Crystals that contain fluorine: birefringence, refractive index, static permittivity and band gap

Below are the birefringence, refractive index, static permittivity and band gap of 9 crystals that contain fluorine, each calculated with PBEsol using the unnamed code.

| crystal | structure | birefringence, extraordinary less ordinary index | long-wavelength refractive index | static relative permittivity | band gap (eV) |
|---|---|---|---|---|---|
| MgHfF6 | R-3 | 0.000 | 1.42 | 5 | 7.6 |
| RbMgF3 | cubic perovskite | 0.000 | 1.50 | 6 | 7.1 |
| SrF2 | P-62m | −0.013 | 1.57 | 12 | 6.8 |
| K2Na3F5 | I4/mmm | −0.012 | 1.40 | 12 | 5.8 |
| CsRbF2 | P4/mmm | −0.002 | 1.51 | 10 | 5.2 |
| PaNa3F8 | I4/mmm | −0.012 | 1.51 | 7 | 4.5 |
| Ba4I2BrClF4 | I4mm | −0.043 | 1.86 | 9 | 4.3 |
| KZnF3 | cubic perovskite | 0.000 | 1.56 | 10 | 3.7 |
| CdF2 | fluorite | 0.000 | 1.71 | 9 | 2.9 |

- For band gap, the range runs from 2.9 eV for CdF2 up to 7.6 eV for MgHfF6.
- The refractive index and the band gap tend to move in opposite directions in this table.
- I note an exception in SrF2 and PaNa3F8. The refractive index is 1.57 for SrF2 and 1.51 for PaNa3F8, and the band gap is 6.8 eV and 4.5 eV, so the band gap of SrF2 is larger.
- I find another exception in RbMgF3 and K2Na3F5: RbMgF3 has the higher refractive index of the two (1.50 versus 1.40) and still shows a larger band gap (7.1 eV versus 5.8 eV).
- With refractive indices of 1.57 and 1.56, SrF2 and KZnF3 are almost alike. Their band gaps, 6.8 eV and 3.7 eV, are not.

With PBEsol, band gaps are usually underestimated relative to measurement.